Listed are 10 crystals that contain nitrogen together with their band gaps. The values were calculated in VASP with HSE06. The structural parameters on which these values rest were obtained in an earlier relaxation with PBEsol. The column giving the mean atomic mass follows from the formula and therefore carries no computational uncertainty.

<table>
<tr><th>crystal</th><th>structure</th><th>mean atomic mass (u)</th><th>band gap (eV)</th></tr>
<tr><td>Al2InB3N6</td><td>P3m1</td><td>23.8</td><td>1.80</td></tr>
<tr><td>YSc2AlN4</td><td>P4/mmm</td><td>32.7</td><td>1.15</td></tr>
<tr><td>Al3InB2N6</td><td>P1</td><td>25.1</td><td>4.54</td></tr>
<tr><td>Y2AlGaN4</td><td>Imma</td><td>41.3</td><td>1.84</td></tr>
<tr><td>NaSe3N</td><td>R-3c</td><td>54.8</td><td>0.00</td></tr>
<tr><td>ZrCrN2</td><td>P4/mmm</td><td>42.8</td><td>0.00</td></tr>
<tr><td>Hf5TiN6</td><td>P4/mmm</td><td>85.4</td><td>0.00</td></tr>
<tr><td>Mn3N</td><td>P-6m2</td><td>44.7</td><td>0.00</td></tr>
<tr><td>Sc2WN2O2</td><td>P-6m2</td><td>47.7</td><td>0.00</td></tr>
<tr><td>Al7GaN8</td><td>Pmm2</td><td>23.2</td><td>4.46</td></tr>
</table>

A tendency can be seen for the band gap to be smaller in those crystals whose mean atomic mass is higher. The tendency does not hold for Al3InB2N6 and Al2InB3N6. With a mean atomic mass of 25.1 u, Al3InB2N6 exceeds Al2InB3N6 (23.8 u) in this respect, but its band gap of 4.54 eV is larger than that of Al2InB3N6, which is 1.80 eV. A mean band gap of 2.76 eV is found for the 5 entries that contain aluminium, compared with 0.00 eV for the rest of the table.